Using GPAW with PBEsol, we computed the maximum gap near the Fermi level and maximum atomic spin moment of 8 point defects in crystals that contain germanium. The table gives the values.

| crystal | crystal structure | defect | max. gap near the Fermi level (eV) | max. spin moment of an atom (μB) |
|---|---|---|---|---|
| Zr3GeO8 | I-42m | Y-doped, cell of 24 atoms | 4.1 | 0.066 |
| Hf3GeO8 | P-4m2 | Hf vacancy (site 1 of 2), cell of 23 atoms | 3.7 | 0.515 |
| SiGeSn2O8 | C2 | Al-doped, cell of 24 atoms | 2.8 | 0.120 |
| Si3Ge3N8 | Cc | Ge vacancy (site 3 of 3), cell of 27 atoms | 2.4 | 0.180 |
| TlGeF3 | – | Cd-doped, sheet, cell of 20 atoms | 2.0 | 0.267 |
| GeO2 | Pbcn | Ge vacancy, cell of 23 atoms | 1.9 | 0.356 |
| CrGeTe3 | – | 16.7% Al, sheet | 0.4 | 2.802 |
| MnGeO3 | R-3 | H interstitial, cell of 41 atoms | 0.2 | 4.286 |

- There was a general trend in the table for the maximum atomic spin moment to be smaller when the maximum gap near the Fermi level was larger.
- The Hf vacancy in Hf3GeO8 and the Ge vacancy in Si3Ge3N8 went against the tendency. The maximum gap near the Fermi level was larger for the Hf vacancy in Hf3GeO8 (3.7 eV) than for the Ge vacancy in Si3Ge3N8 (2.4 eV), while the maximum atomic spin moment of the Hf vacancy in Hf3GeO8 (0.515 μB) was larger than that of the Ge vacancy in Si3Ge3N8 (0.180 μB).
- Y-doped Zr3GeO8 came out with the largest maximum gap near the Fermi level, 4.1 eV, while the H interstitial in MnGeO3 had the smallest maximum gap near the Fermi level, 0.2 eV.